Below are volume per atom and density for 10 crystals that contain lithium. The values come from PBE calculations run in the unnamed plane-wave code. The mean atomic mass is not a calculated result. It follows from the formula.

| crystal | structure | volume per atom (Å³) | density (g/cm³) | mean atomic mass (u) |
|---|---|---|---|---|
| Li2B3 | P6_3mc | 7.9 | 1.9 | 9 |
| LiH3 | P6_3/mmc | 9.2 | 0.4 | 2 |
| CaLiF3 | P4/mbm | 11.1 | 3.1 | 21 |
| Li2B | P4/mmm | 11.9 | 1.1 | 8 |
| Li4SiN | P4/mmm | 13.4 | 1.4 | 12 |
| LiBe4 | P-6m2 | 14.4 | 1.0 | 9 |
| LiTa4O | P4/mmm | 21.1 | 9.8 | 124 |
| Li2Sb3 | P-3m1 | 23.4 | 5.4 | 76 |
| Li3Sb | P6/mmm | 27.1 | 2.2 | 36 |
| LiY3 | Im-3m | 30.5 | 3.7 | 68 |

Of all entries, LiY3 shows the largest volume per atom (30.5 Å³) and Li2B3 the smallest (7.9 Å³). The table shows a tendency: a higher mean atomic mass goes mostly with a larger volume per atom. Against the trend, CaLiF3 has a higher mean atomic mass than LiBe4, 21 u against 9 u, and a volume per atom that is smaller, 11.1 Å³ against 14.4 Å³.

PBE usually gives volumes slightly larger than measured, and so densities slightly too low.